## Films that contain cadmium, band gap, electron affinity and ionisation energy

Calculated band gap, electron affinity and ionisation energy for 8 films that contain cadmium (PBE, CP2K). These calculations use geometries relaxed earlier with PBEsol.

| crystal | crystal structure | film | band gap (eV) | electron affinity (eV) | ionisation energy (eV) |
|---|---|---|---|---|---|
| Cd2SnO4(010) | Pbam | 14.9 Å | 0.55 | 5.3 | 5.87 |
| Rb2CdCl4(100) | I4/mmm | 10.4 Å | 3.35 | 2.9 | 6.30 |
| SrCd2As2(10-11) | P-3m1 | 10.2 Å | 0.61 | 3.2 | 3.81 |
| Zn3CdHgS5(11-20) | R3m | 7.8 Å | 1.81 | 4.2 | 5.98 |
| RbYCdAs2(010) | Cmc2_1 | 15.0 Å | 0.36 | 3.1 | 3.43 |
| Cd2Hg3Te3Se2(100) | Imm2 | 4.5 Å | 1.61 | 3.5 | 5.09 |
| CdS(10-10) | wurtzite | 10.7 Å | 1.54 | 4.4 | 5.89 |
| V2Cd2O7(110) | C2/m | 5.4 Å | 2.62 | 4.7 | 7.28 |

The band gap broadly follows the ionisation energy: a higher ionisation energy usually comes with a larger band gap. Cd2SnO4(010) goes against this: its ionisation energy is higher than that of SrCd2As2(10-11) (5.87 eV against 3.81 eV), yet its band gap of 0.55 eV is smaller than the 0.61 eV of SrCd2As2(10-11). Similar ionisation energy, different band gap: Cd2SnO4(010) has 5.87 eV and 0.55 eV, Zn3CdHgS5(11-20) has 5.98 eV and 1.81 eV.